### Change in volume per atom, maximum atomic spin moment and distance to the site's neighbours for a set of point defects in crystals that contain oxygen

The values in the table below are the change in volume per atom, maximum atomic spin moment and distance to the site's neighbours of 9 point defects in crystals that contain oxygen, calculated with PBEsol using VASP 6.6.1.

```
crystal    crystal structure                      defect  change in volume (%)  max. spin moment of an atom (μB)  mean distance to neighbours (Å)
In2PO5                   P-1   N-doped, cell of 32 atoms                 0.134                             0.194                             1.59
LaCuO2                  R-3m  Ni-doped, cell of 32 atoms                -0.102                             0.836                             1.76
Sr2NiMoO6               I4/m                     16.7% N                -2.528                             0.757                             1.83
Sr3V2O7               I4/mmm                     14.3% N                 0.522                             0.312                             1.86
CrPO4                   Cmcm                    16.7% Sn                 2.663                             2.750                             1.93
YTaO4                   P2/c                     6.25% N                 0.635                             0.474                             1.93
Zr2HfTiO8                I-4  Sb-doped, cell of 48 atoms                 1.072                             0.237                             2.03
SrHfO3                  Pnma                     4.17% P                 3.535                             0.306                             2.44
Sr2NiTeO6               I4/m  Ba-doped, cell of 30 atoms                 1.229                             1.545                             2.73
```

The largest change in volume per atom belongs to SrHfO3 with 4.17% P and the smallest change in volume per atom belongs to Sr2NiMoO6 with 16.7% N, with values of 3.535 % and -2.528 %. The distance to the site's neighbours and the change in volume per atom broadly go together here, so that a larger distance to the site's neighbours usually comes with a larger change in volume per atom.

Sr2NiMoO6 with 16.7% N and N-doped In2PO5 go against the trend. With a distance to the site's neighbours of 1.83 Å, Sr2NiMoO6 with 16.7% N lies above N-doped In2PO5 at 1.59 Å, while its change in volume per atom is smaller, at -2.528 % against 0.134 %. Sr2NiMoO6 with 16.7% N and Sr3V2O7 with 14.3% N have nearly the same distance to the site's neighbours, 1.83 Å and 1.86 Å, yet their changes in volume per atom differ clearly, at -2.528 % and 0.522 %.